The data cover 10 aluminium-doped crystals that contain sulfur. For each one the table gives the change in volume per atom, substitution energy and distance to the site's neighbours. We calculated them with PET-OMat-S+D3(BJ), using UPET 0.3.1.

```
crystal     crystal structure                      defect  change in volume (%)  substitution energy (eV)  mean distance to neighbours (Å)
SiS2                     Ibam  Al-doped, cell of 48 atoms                  -0.2                    -0.170                           2.2519
TiPb2S6                 P-3m1  Al-doped, cell of 36 atoms                  -2.8                    -2.063                           2.4394
Cd4Te3S                  Pmm2  Al-doped, cell of 32 atoms                  -0.7                     0.107                           2.6390
ZnHgS2                   P3m1  Al-doped, cell of 36 atoms                  -2.0                    -2.337                           2.2640
Mo4Se7S                  P3m1  Al-doped, cell of 36 atoms                   0.6                     2.346                           2.5423
Ga3InSe2S2               P3m1  Al-doped, cell of 32 atoms                  -1.2                    -0.860                           2.3515
Zn3In2S6                 P3m1  Al-doped, cell of 33 atoms                   0.7                     0.337                           2.2900
Sn2SeS3                  P3m1  Al-doped, cell of 24 atoms                  -2.7                    -0.675                           2.4788
HfSnS4                   Imma  Al-doped, cell of 24 atoms                  -2.7                    -0.796                           2.4521
GaS                  P6_3/mmc  Al-doped, cell of 32 atoms                   0.0                    -0.462                           2.3413
```

Among these crystals, the change in volume per atom of Al-doped Zn3In2S6 is largest, at 0.7 %. The change in volume per atom of Al-doped TiPb2S6 is smallest, at -2.8 %. As a rule of thumb, a larger change in volume per atom comes with a higher substitution energy in this table. Some crystals do not follow it. One exception is Al-doped Ga3InSe2S2. It has a larger change in volume per atom than Al-doped Sn2SeS3 (-1.2 % against -2.7 %), but its substitution energy is lower (-0.860 eV against -0.675 eV). Each defect is neutral. The reference for added or removed atoms is the pure element.